Computed values of band gaps for crystals that contain indium

For this report, the band gaps of 10 crystals that contain indium were calculated with PBEsol using CP2K 2026.2, and the results are collected in the following table. These calculations start from crystal structures which had been relaxed with PBE beforehand. Unlike the other columns, the mean atomic mass was not calculated but taken from the formula of each crystal. The band gaps from PBEsol are usually smaller than the measured band gaps. These calculations cannot tell whether every one of these crystals can be produced, and some of them are known only as hypothetical structures.

| crystal | structure | band gap (eV) | mean atomic mass (u) |
|---|---|---|---|
| Y2Sc4AlGa3In2N12 | C2 | 1.73 | 41 |
| GaInO3 | P6_3/mmc | 1.13 | 47 |
| In2Pt10CS | Pmmm | 0.00 | 159 |
| ScInTeS2 | Imm2 | 1.48 | 70 |
| InAg3O2 | Pmma | 0.00 | 78 |
| InCuSe2 | I-42d | 0.00 | 84 |
| AlGa2InP4 | Cm | 1.31 | 51 |
| YScAl2In4N8 | Fmm2 | 0.40 | 47 |
| In3B3As2P4 | Cm | 0.00 | 54 |
| SrIn2As2 | P6_3/mmc | 0.00 | 93 |

Crystals with a larger band gap tend to have a lower mean atomic mass, although this is a general tendency and not a strict rule. When ScInTeS2 and YScAl2In4N8 are compared, the tendency is reversed: ScInTeS2 has the larger band gap, 1.48 eV against 0.40 eV, yet its mean atomic mass is higher, 70 u against 47 u. The mean band gap of the other crystals is 0.27 eV, while the 3 that contain gallium reach a mean of 1.39 eV.